**Point defects in crystals that contain germanium: distance to the site's neighbours, maximum gap near the Fermi level and change in volume per atom**

For 10 point defects in crystals that contain germanium, the table gives the distance to the site's neighbours, maximum gap near the Fermi level and change in volume per atom. These are calculated values, obtained with r2SCAN in the unnamed plane-wave code.

```
crystal,crystal structure,defect,mean distance to neighbours (Å),max. gap near the Fermi level (eV),change in volume (%)
SiGe,zinc blende,"Sb-doped, cell of 32 atoms",2.58,0.7,1.247
GeO2,Pbcn,"Nb-doped, cell of 24 atoms",2.02,3.0,4.200
BeCdGe2P4,I-4,"Ga-doped, cell of 40 atoms",2.38,1.3,-0.034
Cu2GeTeS2,Imm2,"N-doped, cell of 30 atoms",1.92,0.4,-2.998
GeSnO4,P2/c,"H-doped, cell of 24 atoms",2.09,2.6,2.236
MgCu2GeTe4,I-42m,5% As,2.42,0.3,-1.379
GeN2,Pa-3,6.25% F,2.02,2.6,1.942
Mg2GeO4,spinel,"P-doped, cell of 56 atoms",2.12,1.4,3.314
ZnAg2GeTe4,I-4,"As-doped, cell of 32 atoms",2.48,0.4,-1.698
SiGe2SnO8,Cmm2,25% Ga,1.97,2.9,1.161
```

The change in volume per atom ranges from -2.998 % for N-doped Cu2GeTeS2 up to 4.200 % for Nb-doped GeO2. If we compare two crystals, the one with the larger maximum gap near the Fermi level will in most cases also have the larger change in volume per atom.

One exception: SiGe2SnO8 with 25% Ga has a larger maximum gap near the Fermi level than P-doped Mg2GeO4 (2.9 eV against 1.4 eV), while its change in volume per atom is smaller (1.161 % against 3.314 %). If we take the 3 crystals that contain tellurium, their change in volume per atom averages -2.025 %. For the rest of the table the average is 2.009 %.